**Calculated distance to the site's neighbours and change in volume per atom for point defects in crystals that contain sulfur**

The table covers 8 point defects in crystals that contain sulfur. Its columns give the distance to the site's neighbours and change in volume per atom, computed with PBE+D4 in CP2K.

```
crystal     crystal structure                      defect  mean distance to neighbours (Å)  change in volume (%)
Cd4TeSe2S                Pmm2                       25% P                            2.507                  −1.8
Cd4SeS3                  P3m1                      25% In                            2.617                   4.4
LiGaS2                    R3m                    12.5% Br                            2.679                   7.1
Zn3Cd2SeS4                R3m  Br-doped, cell of 30 atoms                            2.694                   3.3
ZnHgTeS                   R3m  Bi-doped, cell of 28 atoms                            2.706                   0.7
SbSBr                    Pnma  Cl-doped, cell of 24 atoms                            2.834                   0.8
Cd4TeS3                 P-43m  Br-doped, cell of 32 atoms                            2.914                   2.5
Sr4Se3S                  R-3m   I-doped, cell of 32 atoms                            3.269                   1.4
```

The change in volume per atom says little about the distance to the site's neighbours here. The two do not follow each other in any clear way. I-doped Sr4Se3S has the largest distance to the site's neighbours in the table, at 3.269 Å. Cd4TeSe2S with 25% P has the smallest distance to the site's neighbours, at 2.507 Å.